Outward shift of the neighbours and defect formation energy for a set of sulfur vacancies

This data set holds 11 sulfur vacancies with their outward shift of the neighbours and defect formation energy, all calculated with PET-OMat-S+D3(BJ) using UPET.

```
crystal	crystal structure	defect	mean outward shift of neighbours (Å)	defect formation energy (eV)
ZnHgS2	Cm	S vacancy (next to 3 Hg and 1 Zn), +0.5% biaxial strain in the (10-10) plane, cell of 31 atoms	-0.33	0.89
Sn2SeS3	–	S vacancy, sheet, cell of 35 atoms	0.08	1.82
ZnIn2S4	P6_3mc	S vacancy (next to 3 In and 1 Zn), cell of 41 atoms	-0.06	1.98
GaInSeS	P-6m2	S vacancy, cell of 31 atoms	-0.26	2.38
KAuS	Cmcm	S vacancy, cell of 23 atoms	-0.17	2.53
ScTaS6	Pm	S vacancy (site 6 of 6), cell of 31 atoms	0.09	2.97
MgZn2CdS4	P3m1	S vacancy (next to 1 Cd and 3 Zn), cell of 31 atoms	-0.17	3.44
Rb4MoS4	P-43m	S vacancy, cell of 35 atoms	0.56	3.49
MgZn5S6	Cm	S vacancy (site 1 of 6), cell of 35 atoms	-0.27	3.94
Zn3CdS4	P3m1	S vacancy (site 2 of 4), cell of 31 atoms	-0.17	3.94
ZrSiS	P4/nmm	S vacancy, cell of 23 atoms	0.03	4.04
```

Of all entries, the S vacancy in Rb4MoS4 had the largest outward shift of the neighbours, at 0.56 Å, and the S vacancy in ZnHgS2 the smallest, at -0.33 Å. The table showed no evident trend linking the defect formation energy to the outward shift of the neighbours.

Only neutral defects were considered, and each energy assumes that atoms were exchanged with the pure elements.